## Elastic constant C11, band gap, bulk modulus and Poisson's ratio of crystals of space group Pa-3

I run r2SCAN calculations in GPAW for 7 crystals of space group Pa-3, and the table shows the resulting elastic constant C11, band gap, bulk modulus and Poisson's ratio.

```
crystal  C11 (GPa)  band gap (eV)  bulk modulus (GPa)  Poisson's ratio
GaP            167          0.538                84.5           0.2031
PtP2           435          1.269               192.2           0.2203
PtAs2          330          0.346               151.2           0.2312
PdP2           343          0.192               153.8           0.2328
PdAs2          250          0.000               120.9           0.2774
PdTe2          106          0.000                76.0           0.3650
PtTe2          135          0.000                97.9           0.3691
```

PtP2 has the highest bulk modulus in the table, 192.2 GPa, and PdTe2 the lowest, 76.0 GPa. Crystals with a higher elastic constant C11 mostly have a higher bulk modulus as well, though not without exception. Against this tendency, GaP has a higher elastic constant C11 than PtTe2 (167 GPa against 135 GPa) and yet a lower bulk modulus (84.5 GPa against 97.9 GPa). Of the crystals in the table, 3 contain platinum. Their mean bulk modulus is 147.1 GPa, against 108.8 GPa for the others.